Ionisation energy, electron affinity and minimum direct gap across films that contain indium

For this table we took 17 films that contain indium and ran PBEsol calculations in VASP to get their ionisation energy, electron affinity and minimum direct gap.

\begin{tabular}{lrrrrr}
\hline
crystal & crystal structure & film & ionisation energy (eV) & electron affinity (eV) & minimum direct gap (eV) \\
\hline
GaInAs2(100) & Pmn2\_1 & 4.2 Å & 5.207 & 3.68 & 1.6 \\
In3Sb2As(11-20) & P3m1 & 6.8 Å & 4.720 & 4.50 & 0.6 \\
Ga3In2As5(100) & C2 & 9.2 Å & 4.673 & 4.00 & 0.8 \\
GaInP2(110) & Pmn2\_1 & 7.1 Å & 4.444 & 3.46 & 1.1 \\
Al3In2As5(100) & I-4m2 & 8.3 Å & 5.138 & 4.18 & 1.3 \\
GaInO3(100) & – & 13 Å, In at the surface & 6.742 & 4.94 & 1.8 \\
Al2In3SbP4(010) & Cm & 4.1 Å & 5.522 & 3.88 & 1.6 \\
Y2ScInN4(11-20) & R-3m & 8.4 Å & 3.432 & 2.85 & 0.6 \\
GaIn2BiSb2(010) & Imm2 & 9.2 Å & 4.299 & 4.05 & 0.2 \\
Ga2InP3(100) & Imm2 & 7.9 Å & 5.305 & 4.11 & 1.3 \\
Sc2InN3(10-10) & P-3m1 & 5.6 Å & 3.950 & 3.47 & 0.5 \\
GaIn4Sb5(100) & Imm2 & 4.6 Å & 4.817 & 3.80 & 1.2 \\
ScInN2(010) & Cm & 7.1 Å & 4.552 & 3.23 & 1.3 \\
AgInTe2(11-20) & R-3m & 4.2 Å & 5.373 & 3.63 & 1.8 \\
InI(010) & Cmcm & 12.5 Å & 4.558 & 3.26 & 1.4 \\
AlGa3In2N6(10-10) & P31m & 9.9 Å & 5.457 & 4.25 & 1.2 \\
YSc2InN4(100) & I-4m2 & 11.5 Å & 3.757 & 2.77 & 1.0 \\
\hline
\end{tabular}

Crystals whose electron affinity was larger usually had an ionisation energy that was higher as well, with some exceptions. An exception we marked was In3Sb2As(11-20). Its electron affinity of 4.50 eV was larger than the 3.88 eV of Al2In3SbP4(010), but its ionisation energy of 4.720 eV came out lower than the 5.522 eV of Al2In3SbP4(010). When we split the table, the 4 crystals that contain scandium averaged an electron affinity of 3.08 eV and the rest one of 3.98 eV.